Calculated elastic constant C33, minimum optical phonon frequency, volume per atom and Young's modulus for crystals of space group P4/mmm

The following elastic constant C33, minimum optical phonon frequency, volume per atom and Young's modulus of 7 crystals of space group P4/mmm were calculated with the unnamed code at the PBEsol level.

```
crystal     C33 (GPa)  min. optical phonon at Γ (cm⁻¹)  volume per atom (Å³)  Young's modulus (GPa)
Ti2NbAl5        219.2                           131.96                15.746                 201.13
AlGa4Co5        262.6                            84.72                11.409                 223.75
PdRuSi2         241.9                            68.69                13.065                 159.26
BaGe2PbO6       280.1                            51.66                11.639                 280.86
CaPb3Se2S2      139.0                            32.26                26.386                  78.42
SrMgO2          223.7                          −227.97                13.792                 181.18
HfVSiC          486.4                          −238.31                13.802                 216.94
```

The Young's modulus ranges from 78.42 GPa for CaPb3Se2S2 to 280.86 GPa for BaGe2PbO6. Where the Young's modulus is higher, the elastic constant C33 is mostly higher too. Ti2NbAl5 and PdRuSi2 go against this tendency: Ti2NbAl5 has the higher Young's modulus (201.13 GPa against 159.26 GPa), yet its elastic constant C33 is lower (219.2 GPa against 241.9 GPa). Imaginary phonon frequencies appear in this table with a negative sign. A structure with such frequencies is not stable in this form. The calculations cover crystals that may never have been made. They do not show which of them can be prepared.